# Table: change in volume per atom and maximum atomic spin moment of point defects in crystals that contain vanadium

The table below lists the change in volume per atom and maximum atomic spin moment of 8 point defects in crystals that contain vanadium, all calculated with PBEsol in Quantum ESPRESSO.

```json
[
  {"crystal": "Ti2VN3", "crystal structure": "I4/mmm", "defect": "Fe-doped, cell of 30 atoms", "change in volume (%)": 0.365, "max. spin moment of an atom (μB)": 2.73},
  {"crystal": "TaVC2", "crystal structure": "I4_1/amd", "defect": "Mn-doped, cell of 32 atoms", "change in volume (%)": -1.644, "max. spin moment of an atom (μB)": 1.85},
  {"crystal": "TiVBe4", "crystal structure": "F-43m", "defect": "25% Zr", "change in volume (%)": 2.654, "max. spin moment of an atom (μB)": 1.34},
  {"crystal": "BaSrVSbO6", "crystal structure": "F-43m", "defect": "Rb-doped, cell of 40 atoms", "change in volume (%)": -0.291, "max. spin moment of an atom (μB)": 1.29},
  {"crystal": "LiVO2", "crystal structure": "P4/mmm", "defect": "Mg-doped, cell of 32 atoms", "change in volume (%)": 2.306, "max. spin moment of an atom (μB)": 1.13},
  {"crystal": "VO2", "crystal structure": "Pnma", "defect": "N-doped, cell of 24 atoms", "change in volume (%)": -0.342, "max. spin moment of an atom (μB)": 0.71},
  {"crystal": "Mg2V2O7", "crystal structure": "P-1", "defect": "3.57% As", "change in volume (%)": 1.156, "max. spin moment of an atom (μB)": 0.67},
  {"crystal": "V3Au", "crystal structure": "Pm-3n", "defect": "Ni-doped, cell of 32 atoms", "change in volume (%)": -1.386, "max. spin moment of an atom (μB)": 0.10}
]
```

No clear relation between the change in volume per atom and the maximum atomic spin moment was seen in this table. Of the crystals in the table, Fe-doped Ti2VN3 had the largest maximum atomic spin moment (2.73 μB) and Ni-doped V3Au the smallest maximum atomic spin moment (0.10 μB).